## Computed mean nearest-neighbour distance and density of crystals of three elements

We calculated mean nearest-neighbour distance and density for 14 crystals of three elements. The method was vdW-DF-cx and the program was SIESTA. The results are collected in the table below. The mean atomic mass follows from the formula alone. No calculation of the crystal is needed for it.

```
crystal,structure,mean nearest-neighbour distance (Å),density (g/cm³),mean atomic mass (u)
NaLi3H4,Pm-3m,2.1564,1.0,5.98
In2SeS,P-6m2,2.6169,5.0,85.17
LiTaO3,R-3,1.9564,7.0,47.18
LiAlF4,P-43m,1.7516,2.5,18.32
K2NiF6,Fm-3m,2.0458,3.1,27.88
TaCu3S4,P-43m,2.3358,5.1,62.48
Cu2GeO4,I4_1/amd,1.8659,5.8,37.67
LaGaO3,cubic perovskite,2.1070,7.2,51.33
HfSnO4,R-3m,2.1934,9.0,60.20
RbW2O6,Fm-3m,2.0389,7.7,61.02
Zr2Hf5N7,C2/m,2.2489,11.9,83.78
LiGaO2,Cmmm,1.8924,3.9,27.17
Li5NbO5,C2/m,1.9942,3.2,18.87
CuPd2Sn,Pmm2,2.7428,10.6,98.77
```

The largest mean nearest-neighbour distance in this set belongs to CuPd2Sn, and the smallest mean nearest-neighbour distance belongs to LiAlF4. Their values are 2.7428 Å and 1.7516 Å. On the whole, a larger mean nearest-neighbour distance goes with a higher mean atomic mass in this table. A few crystals may not follow this. The tendency does not hold everywhere. Take NaLi3H4 and LiTaO3. The mean nearest-neighbour distance of NaLi3H4 is 2.1564 Å and that of LiTaO3 is 1.9564 Å, so NaLi3H4 has the larger mean nearest-neighbour distance. Even so, the mean atomic mass of NaLi3H4 is lower than that of LiTaO3, 5.98 u compared with 47.18 u. A further exception comes from Li5NbO5 and Cu2GeO4. Here Li5NbO5 has a larger mean nearest-neighbour distance of 1.9942 Å, while Cu2GeO4 has 1.8659 Å. Even so, the mean atomic mass of Li5NbO5 is lower: 18.87 u against 37.67 u.